For 13 crystals of four elements, the table gives the mean nearest-neighbour distance, formation energy and density as calculated in SIESTA at the PBE level. Unlike the other columns, the mean atomic mass is fixed by the formula alone.

```
crystal              mean nearest-neighbour distance (Å)  mean atomic mass (u)  formation energy (eV/atom)  density (g/cm³)
HfSi2SnO8 (I-4m2)                                   1.73                  40.1                     −2.5377              6.0
Zr2SiGeO8 (I-4)                                     1.81                  34.3                     −2.8581              5.4
NaVNiO4 (Cmcm)                                      1.83                  28.1                     −1.9404              4.0
CaGaSnH (P3m1)                                      2.18                  57.4                     −0.4131              4.6
CaLaSn2O6 (R32)                                     2.21                  51.2                     −2.2468              5.8
BaSrIn2O5 (Cm)                                      2.22                  59.4                     −2.2158              5.8
BaCaW2S6 (P4/mmm)                                   2.56                  73.7                     −1.0063              5.6
ZrTi2VSi4 (Pmm2)                                    2.58                  43.8                     −0.4610              4.7
NaLiSc2Se4 (P4/mmm)                                 2.70                  54.5                     −1.5076              4.3
SrZrAu2Se4 (Imm2)                                   2.70                 111.1                     −0.8085              6.7
La2CdPtGe2 (P-6m2)                                  2.81                 121.8                     −0.8191              8.1
GeBi2Te3Se (Imm2)                                   2.87                 136.1                     −0.0947              6.5
LaZrGa2Pb2 (Amm2)                                   2.96                 130.7                     −0.3046              8.3
```

Of all entries, LaZrGa2Pb2 has the largest mean nearest-neighbour distance (2.96 Å) and HfSi2SnO8 the smallest mean nearest-neighbour distance (1.73 Å). Crystals with a higher mean atomic mass mostly have a larger mean nearest-neighbour distance as well. CaGaSnH and ZrTi2VSi4 run counter to this tendency. The mean atomic mass of CaGaSnH (57.4 u) exceeds that of ZrTi2VSi4 (43.8 u), whereas the mean nearest-neighbour distance of CaGaSnH (2.18 Å) is smaller than that of ZrTi2VSi4 (2.58 Å).